# Substitution energy, change in volume per atom and distance to the site's neighbours of point defects in crystals that contain aluminium

Calculation setup: PET-OMat-S+D3(BJ), code UPET 0.3.1. The table gives substitution energy, change in volume per atom and distance to the site's neighbours for 9 point defects in crystals that contain aluminium.

```
crystal,crystal structure,defect,substitution energy (eV),change in volume (%),mean distance to neighbours (Å)
Mn4Al11,P-1,"Ti-doped, cell of 30 atoms",0.3,2.1,2.674
Al2CdTe4,I-4,"Zn-doped, cell of 35 atoms",0.6,-0.1,2.643
Al3BSb2As2,Pmm2,"Si-doped, cell of 32 atoms",-1.0,2.2,2.566
Al2AsP,R3m,"Sn-doped, cell of 28 atoms",1.3,1.5,2.562
AlGaIn2SbAs3,Pm,"Zn-doped, cell of 32 atoms",0.5,-0.5,2.498
Al2GaIn3N6,Cm,"As-doped, cell of 48 atoms",3.5,3.0,2.381
CaAl2O4,P2_1/m,"Pb-doped, cell of 28 atoms",7.8,7.3,2.265
AlGa2InO6,R3,"Sn-doped, cell of 40 atoms",0.9,0.1,2.117
Al3GaO6,R3,"Sn-doped, cell of 40 atoms",2.5,1.2,2.071
```

Crystals with a larger distance to the site's neighbours tend to have a lower substitution energy, though not without exceptions. The tendency breaks for As-doped Al2GaIn3N6 and Sn-doped AlGa2InO6. Although the distance to the site's neighbours of As-doped Al2GaIn3N6 (2.381 Å) is larger than that of Sn-doped AlGa2InO6 (2.117 Å), the substitution energy of As-doped Al2GaIn3N6 (3.5 eV) is higher than that of Sn-doped AlGa2InO6 (0.9 eV). Of all entries, Ti-doped Mn4Al11 has the largest distance to the site's neighbours, at 2.674 Å. Sn-doped Al3GaO6 has the smallest, at 2.071 Å. The 3 crystals that contain oxygen have a mean distance to the site's neighbours of 2.151 Å, the rest a mean of 2.554 Å. The defects are neutral, and their energies are for atoms exchanged with the pure elements.